## Crystals that contain ytterbium: band gaps

The values in the following table are the band gaps of 6 crystals that contain ytterbium. I obtained them from r2SCAN+rVV10 calculations carried out in VASP 6.6.1. Before these calculations I relaxed the crystal structures with a different method, r2SCAN. Unlike the other columns, the mean atomic mass comes from the formula and not from any calculation.

```
crystal,structure,band gap (eV),mean atomic mass (u)
YbS,rock salt,2.42,102.6
Yb4SeS3,Pm-3m,2.36,108.4
Yb2SeS,P4/mmm,2.30,114.3
Yb4Se3S,Pm-3m,2.27,120.1
YbSe,rock salt,2.22,126.0
YbSi,Cmcm,0.00,100.6
```

The largest band gap in the table belongs to YbS (2.42 eV), the smallest to YbSi (0.00 eV). I find no clear connection between mean atomic mass and band gap among these crystals.